This table summarises the longitudinal speed of sound, Poisson's ratio and mean nearest-neighbour distance of 12 crystals of space group Imm2. The values are not measured but were calculated with PET-OMAD-S in UPET 0.3.1. The mean atomic mass given in the table is not a result of the calculations but follows directly from the formula.

\begin{tabular}{lrrrr}
\hline
crystal & longitudinal speed of sound (km/s) & Poisson's ratio & mean atomic mass (u) & mean nearest-neighbour distance (Å) \\
\hline
GaB2N3 & 10.9 & 0.194 & 22 & 1.62 \\
AlB2P3 & 9.3 & 0.226 & 24 & 2.03 \\
Si9Ge & 7.5 & 0.258 & 33 & 2.35 \\
TaNbCS & 6.5 & 0.250 & 79 & 2.32 \\
HfTaVC3 & 6.4 & 0.249 & 74 & 2.17 \\
ZrHf3TiN5 & 6.3 & 0.254 & 74 & 2.21 \\
AlB4Sb2As3 & 6.1 & 0.212 & 54 & 2.16 \\
Ti2WMoCN & 6.0 & 0.309 & 67 & 2.04 \\
W4Si3Ge5 & 5.9 & 0.197 & 99 & 2.63 \\
Pd3PtSiGe3 & 4.3 & 0.382 & 95 & 2.52 \\
SiGe5Pb4 & 3.1 & 0.339 & 122 & 2.61 \\
Hg5Te4S & 2.7 & 0.364 & 155 & 2.70 \\
\hline
\end{tabular}

Crystals with a higher longitudinal speed of sound tend, on the whole, to have a lower mean atomic mass. One departure concerns TaNbCS and AlB4Sb2As3. With a longitudinal speed of sound of 6.5 km/s, TaNbCS exceeds AlB4Sb2As3 (6.1 km/s), while its mean atomic mass, at 79 u, is higher than that of AlB4Sb2As3, at 54 u.